Calculated electron affinity and ionisation energy of sheets that contain antimony

In the following table, 11 sheets that contain antimony are compared by their electron affinity and ionisation energy, each value calculated with HSE06@PBE in GPAW. Structural relaxation had already been done with PBE+D3(BJ), and the calculations use those structures.

| crystal | form | electron affinity (eV) | ionisation energy (eV) |
|---|---|---|---|
| Sb4Se5S | 2 layers | 4.050 | 5.4 |
| BiSbS2I2 | 2 layers | 4.379 | 6.7 |
| Bi2Sb2Te3Se3 | single layer | 4.352 | 5.4 |
| BiSb3Te4Se2 | single layer | 4.047 | 5.1 |
| BiSbTeSe2 | 3 layers | 4.559 | 5.4 |
| Sb4Te3S3 | single layer | 4.353 | 5.4 |
| SbBr3 | 2 layers | 3.986 | 7.1 |
| BiSbS3 | 3 layers | 5.010 | 6.1 |
| Sb2Se3 | single layer | 4.119 | 5.5 |
| BiSbTe2Se | 2 layers | 4.305 | 5.0 |
| Bi2Sb2Te5Se | 2 layers | 4.342 | 4.9 |

With 7.1 eV, SbBr3 shows the highest ionisation energy of the set, whereas Bi2Sb2Te5Se, at 4.9 eV, shows the lowest ionisation energy. Here, electron affinity and ionisation energy vary without any clear connection between them. BiSbS2I2 and Bi2Sb2Te5Se have nearly the same electron affinity, 4.379 eV and 4.342 eV, but clearly different ionisation energy, 6.7 eV and 4.9 eV.